## Crystals of three elements: calculated densities of states near the Fermi level

For 12 crystals of three elements, the densities of states near the Fermi level were calculated with PBE+D3 using VASP 6.6.1, and the results are collected in the table. The geometries came from an earlier relaxation with PBEsol. The mean atomic mass in the table was not a result of the calculations but followed from the formula of each crystal.

```
crystal          DOS within 0.2 eV of the Fermi level (states/eV per atom)  mean atomic mass (u)
InAuSn (R-3m)                                                         0.36                 143.5
CuAuSn2 (P-3m1)                                                       0.32                 124.5
In2BiF (P4/nmm)                                                       0.25                 114.4
In3BAs4 (R3m)                                                         0.06                  81.9
In2PF (P4/nmm)                                                        0.19                  69.9
Ga2AsN (R3m)                                                          0.13                  57.1
K2Al3Ga3 (R3m)                                                        0.26                  46.0
K2Mg3Ga3 (R3m)                                                        0.31                  45.0
Si5Ge2C3 (R3m)                                                        0.24                  32.2
Na6SeC (Pmmm)                                                         0.30                  28.6
Na6CS (Pmmm)                                                          0.30                  22.8
CaCO (I4mm)                                                           0.46                  22.7
```

CaCO gave the highest density of states near the Fermi level of all the crystals listed (0.46 states/eV per atom), and In3BAs4 gave the lowest density of states near the Fermi level (0.06 states/eV per atom). The values did not reveal any clear link between the density of states near the Fermi level and the mean atomic mass.